Crystals that contain tellurium: density of states near the Fermi level and Fermi velocity

For a first look at crystals that contain tellurium, the table shows the density of states near the Fermi level and Fermi velocity of 8 of them, as calculated with PW91 in FLEUR. Before these calculations, the crystal structures had been relaxed with a different method, PBE. The mean atomic mass is worked out from the formula, not from the calculations.

| crystal | mean atomic mass (u) | DOS within 0.2 eV of the Fermi level (states/eV per atom) | mean Fermi velocity (×10⁵ m/s) |
|---|---|---|---|
| LiGaTe2 (R-3m) | 83.0 | 0.390 | 4.4 |
| CdTe (rock salt) | 120.0 | 0.449 | 5.3 |
| In2TeSe (P4/mmm) | 109.1 | 0.451 | 8.3 |
| GaInTe2 (R-3m) | 109.9 | 0.453 | 8.5 |
| InTe (rock salt) | 121.2 | 0.501 | 9.3 |
| GaAuTe2 (R-3m) | 130.5 | 0.523 | 8.3 |
| HgTe (rock salt) | 164.1 | 0.635 | 7.6 |
| BiTe (rock salt) | 168.3 | 0.833 | 11.5 |

Of all the crystals in the table, BiTe has the highest density of states near the Fermi level, 0.833 states/eV per atom, and LiGaTe2 has the lowest, 0.390 states/eV per atom. Crystals with a higher density of states near the Fermi level mostly have a higher mean atomic mass as well. Here is one case that does not fit: the density of states near the Fermi level is 0.451 states/eV per atom for In2TeSe and 0.449 states/eV per atom for CdTe, while the mean atomic mass is 109.1 u for In2TeSe and 120.0 u for CdTe, so In2TeSe has the lower mean atomic mass of the two.